Calculated values of ionisation energy, band gap and electron affinity across films that contain germanium

We report the ionisation energy, band gap and electron affinity of 7 films that contain germanium. Every value results from a calculation with optB86b-vdW in VASP. Before computing these values, we optimize the structures with PBE.

| crystal | crystal structure | film | ionisation energy (eV) | band gap (eV) | electron affinity (eV) |
|---|---|---|---|---|---|
| Si2Ge(001) | C2/m | 10.1 Å, H-capped | 5.041 | 1.268 | 3.773 |
| GeO2(0001) | P3_221 | 9.6 Å | 8.431 | 3.262 | 5.168 |
| In2Ge2O7(110) | C2/m | 16.0 Å | 7.548 | 1.423 | 6.125 |
| ZrGeO4(100) | I-4m2 | 7.7 Å | 6.845 | 2.639 | 4.207 |
| ZnGeAs2(110) | I-42d | 8.1 Å | 5.077 | 0.393 | 4.684 |
| ZnGeAsP(11-20) | R3m | 8.0 Å | 5.062 | 0.254 | 4.807 |
| HfGeO4(100) | Cmmm | 13.1 Å | 8.079 | 1.037 | 7.042 |

The electron affinity and the ionisation energy follow a common trend: where the electron affinity is larger, the ionisation energy is usually higher too. One exception is ZnGeAsP(11-20): its electron affinity is larger than that of ZrGeO4(100) (4.807 eV against 4.207 eV), yet its ionisation energy is lower (5.062 eV against 6.845 eV).